This table lists the volume per atom and maximum atomic spin moment of 12 crystals of four elements, which I calculated with PBE+U in VASP. The column with the mean atomic mass comes from the formulas, not from the calculations.

```
crystal      structure  volume per atom (Å³)  max. spin moment of an atom (μB)  mean atomic mass (u)
Sc2Cr2Fe2O9       Pbam                 11.88                               4.2                  30.0
Mg2MnAlO5         Ima2                 10.55                               3.9                  23.4
LiMgMnF6          C2/c                 11.07                               3.8                  22.2
Mn3CrAg2O8        R-3m                 12.03                               3.8                  40.0
RbFeCuO2          C2/m                 19.22                               3.7                  47.4
NaYMn2O6        Pmn2_1                 10.61                               3.2                  31.8
Li2VMnF10          P-1                 14.79                               3.0                  22.1
Co3Cu4SbO8        R-3m                 12.17                               2.7                  42.5
BaSrCoO3          C2/c                 16.56                               2.6                  55.3
KGa3NiO6           P-1                 17.36                               1.8                  36.6
RbNiSn3O8           Cm                 13.75                               1.5                  48.3
Ba2VAuO6        I4/mmm                 13.90                               0.0                  61.9
```

Most crystals with a larger maximum atomic spin moment come out with a lower mean atomic mass. Mn3CrAg2O8 has a larger maximum atomic spin moment than Li2VMnF10 (3.8 μB against 3.0 μB), yet its mean atomic mass is higher (40.0 u against 22.1 u). The tendency likewise fails for RbFeCuO2 against KGa3NiO6. The maximum atomic spin moment is larger for RbFeCuO2 (3.7 μB) than for KGa3NiO6 (1.8 μB), while the mean atomic mass is higher for RbFeCuO2 (47.4 u) than for KGa3NiO6 (36.6 u).